Films that contain cadmium and their calculated ionisation energy and band gap

For 10 films that contain cadmium, I computed the ionisation energy and band gap with Quantum ESPRESSO 7.5 at the WC level, and the results are collected in the following table. The geometry of each crystal comes from a prior relaxation with r2SCAN.

```
crystal           crystal structure    film  ionisation energy (eV)  band gap (eV)
ZnCdHgTe3(11-20)               P3m1   9.0 Å                     5.2            1.2
CdS(10-10)                NiAs type  13.2 Å                     5.8            0.5
ZnCdTe2(11-20)                 P3m1   8.8 Å                     5.4            1.7
CdGeP2(110)                   I-42d   8.1 Å                     5.4            0.9
CdPb2S3(100)                   Immm   8.0 Å                     4.7            1.3
Cd2HgTe2S(010)                 Imm2   4.5 Å                     5.2            1.4
Cd2HgS3(11-20)                 P3m1   8.3 Å                     5.8            1.2
CdCN2(10-10)                   R-3m   6.1 Å                     5.3            0.6
MgCdS2(11-20)                  P3m1   8.2 Å                     6.3            2.4
CdSnP2(110)                   I-42d   8.3 Å                     5.3            0.9
```

The ionisation energy is highest for MgCdS2(11-20) and lowest for CdPb2S3(100), with values of 6.3 eV and 4.7 eV. Sorting the crystals by band gap does not bring their ionisation energies into any recognizable pattern.